**Films with (100) faces that contain oxygen: mean nearest-neighbour distance and surface energy**

The mean nearest-neighbour distance and surface energy of 11 films with (100) faces that contain oxygen were obtained from rigid-ion Morse calculations run in LAMMPS, and the results are tabulated here.

```
crystal       crystal structure    film  mean nearest-neighbour distance (Å)  surface energy (J/m²)
Mg5ZnO6(100)               C2/m  13.6 Å                               2.0742                    2.0
ZrO2(100)                Pca2_1  10.6 Å                               2.0566                    2.1
SnO2(100)                  I4/m  16.2 Å                               2.0158                    1.3
MgZn3O4(100)               Imm2   6.9 Å                               1.9819                    1.1
MgZnO2(100)                Ama2   4.9 Å                               1.9337                    1.3
TiO2(100)              P4_2/mnm   9.2 Å                               1.8829                    1.8
TiGeO4(100)                Cmmm  16.2 Å                               1.8683                    1.9
MgGeO3(100)                Pnma   5.1 Å                               1.8449                    1.7
ZrTiO4(100)              Pmn2_1   5.8 Å                               1.8264                    0.6
SiGeO4(100)                Cmmm   9.2 Å                               1.7700                    2.1
SiO2(100)              I4_1/amd   3.5 Å                               1.6972                    1.9
```

The surface energy and the mean nearest-neighbour distance appeared unrelated across the table. Of the crystals in the table, Mg5ZnO6(100) had the largest mean nearest-neighbour distance, at 2.0742 Å, and SiO2(100) the smallest, at 1.6972 Å.